**Results for point defects in crystals that contain tin: change in volume per atom and density of states near the Fermi level**

For 7 point defects in crystals that contain tin, the change in volume per atom and density of states near the Fermi level were computed at the r2SCAN level with the unnamed plane-wave code. The table gives the results.

<table>
<tr><th>crystal</th><th>crystal structure</th><th>defect</th><th>change in volume (%)</th><th>DOS within 0.4 eV of the Fermi level (states/eV per atom)</th></tr>
<tr><td>NiAuSn6Bi2</td><td>C2</td><td>5.56% In</td><td>-0.1</td><td>0.42</td></tr>
<tr><td>Au5Sn</td><td>R32</td><td>Be-doped, cell of 24 atoms</td><td>-0.2</td><td>0.28</td></tr>
<tr><td>Cu5Au3Sn8</td><td>P2/m</td><td>In-doped, cell of 32 atoms</td><td>-0.3</td><td>0.32</td></tr>
<tr><td>Si2Ge3Sn</td><td>P3m1</td><td>In-doped, cell of 24 atoms</td><td>-0.4</td><td>0.09</td></tr>
<tr><td>CaRu4Sn6</td><td>I-42m</td><td>Ga-doped, cell of 33 atoms</td><td>-0.8</td><td>0.71</td></tr>
<tr><td>MnCo2Sn</td><td>Heusler</td><td>Ga-doped, cell of 32 atoms</td><td>-1.5</td><td>0.61</td></tr>
<tr><td>Cu3Sn</td><td>P6_3/mmc</td><td>Zn-doped, cell of 24 atoms</td><td>-2.4</td><td>0.27</td></tr>
</table>

The change in volume per atom is largest for NiAuSn6Bi2 with 5.56% In at -0.1 % and smallest for Zn-doped Cu3Sn at -2.4 %. Knowing the change in volume per atom of a crystal here says little about its density of states near the Fermi level. Among the 3 crystals that contain gold, the change in volume per atom averages -0.2 %. Outside this group the average is -1.3 %.